We calculated the density and mean nearest-neighbour distance of 13 crystals of space group R3m with SevenNet-0, using SevenNet, and collect the results in the table below.

```json
[
  {"crystal": "Ga2In3AsP4", "density (g/cm³)": 4.585, "mean nearest-neighbour distance (Å)": 2.4742},
  {"crystal": "TaNbCN", "density (g/cm³)": 11.075, "mean nearest-neighbour distance (Å)": 2.1991},
  {"crystal": "GaInN2", "density (g/cm³)": 6.355, "mean nearest-neighbour distance (Å)": 2.0175},
  {"crystal": "MnInAsSe", "density (g/cm³)": 4.810, "mean nearest-neighbour distance (Å)": 2.6070},
  {"crystal": "Si4Sn", "density (g/cm³)": 3.370, "mean nearest-neighbour distance (Å)": 2.3960},
  {"crystal": "BaCaPt3O8", "density (g/cm³)": 7.701, "mean nearest-neighbour distance (Å)": 2.1116},
  {"crystal": "NaCNO", "density (g/cm³)": 1.832, "mean nearest-neighbour distance (Å)": 1.5249},
  {"crystal": "Sc3AlInN5", "density (g/cm³)": 5.185, "mean nearest-neighbour distance (Å)": 2.2122},
  {"crystal": "HfTaNbVC4", "density (g/cm³)": 10.354, "mean nearest-neighbour distance (Å)": 2.2055},
  {"crystal": "AlB4As4N", "density (g/cm³)": 4.774, "mean nearest-neighbour distance (Å)": 1.9513},
  {"crystal": "Hf2CN", "density (g/cm³)": 10.317, "mean nearest-neighbour distance (Å)": 2.1473},
  {"crystal": "LaLuCO", "density (g/cm³)": 8.563, "mean nearest-neighbour distance (Å)": 2.4251},
  {"crystal": "NaTiO2", "density (g/cm³)": 3.893, "mean nearest-neighbour distance (Å)": 2.1488}
]
```

The density does not follow the mean nearest-neighbour distance in any clear way across the table.